Here we collect 16 point defects in crystals that contain antimony together with their distance to the site's neighbours and maximum gap near the Fermi level. Every value was calculated with PBEsol, using GPAW.

| crystal | crystal structure | defect | mean distance to neighbours (Å) | max. gap near the Fermi level (eV) |
|---|---|---|---|---|
| Cs3Sb2Cl9 | P321 | Se-doped, cell of 28 atoms | 2.65 | 1.592 |
| BiSbTe2S | – | 25% P, sheet | 2.66 | 0.817 |
| Al5InSb6 | C222 | Hg-doped, cell of 24 atoms | 2.77 | 0.805 |
| GeSb2Te3Se | – | Br-doped, sheet, cell of 28 atoms | 2.89 | 0.695 |
| ScBi2SbTe6 | – | Ga-doped, sheet, cell of 20 atoms | 3.08 | 0.680 |
| Al2SbAs | P-4m2 | P-doped, cell of 32 atoms | 2.42 | 0.645 |
| BiSbSe3 | – | Mg-doped, sheet, cell of 20 atoms | 2.78 | 0.638 |
| RhSbS | P2_13 | 12.5% Cl | 2.55 | 0.632 |
| Al4GaSb5 | Imm2 | 20% Te | 2.73 | 0.631 |
| B3SbAs2 | P3m1 | Te-doped, cell of 24 atoms | 2.26 | 0.618 |
| Li3Sb | P6_3/mmc | Pb-doped, cell of 24 atoms | 3.11 | 0.566 |
| GeBiSbTe4 | – | Si-doped, sheet, cell of 28 atoms | 2.90 | 0.541 |
| BiSb3Te6 | – | I-doped, sheet, cell of 20 atoms | 3.24 | 0.507 |
| ScGe2SbSe5 | – | 5% Bi, sheet | 2.85 | 0.489 |
| AlGa2Sb2As | Imm2 | Si-doped, cell of 30 atoms | 2.54 | 0.320 |
| Ga3SbAs2 | Cm | 8.33% Be | 2.33 | 0.211 |

For these crystals, the distance to the site's neighbours does not rise or fall in any regular way with the maximum gap near the Fermi level. Of all the crystals in the table, Se-doped Cs3Sb2Cl9 has the largest maximum gap near the Fermi level, 1.592 eV, and Ga3SbAs2 with 8.33% Be the smallest, 0.211 eV. Splitting the table in two, we find a mean maximum gap near the Fermi level of 0.387 eV for the 3 crystals that contain gallium and of 0.710 eV for the rest.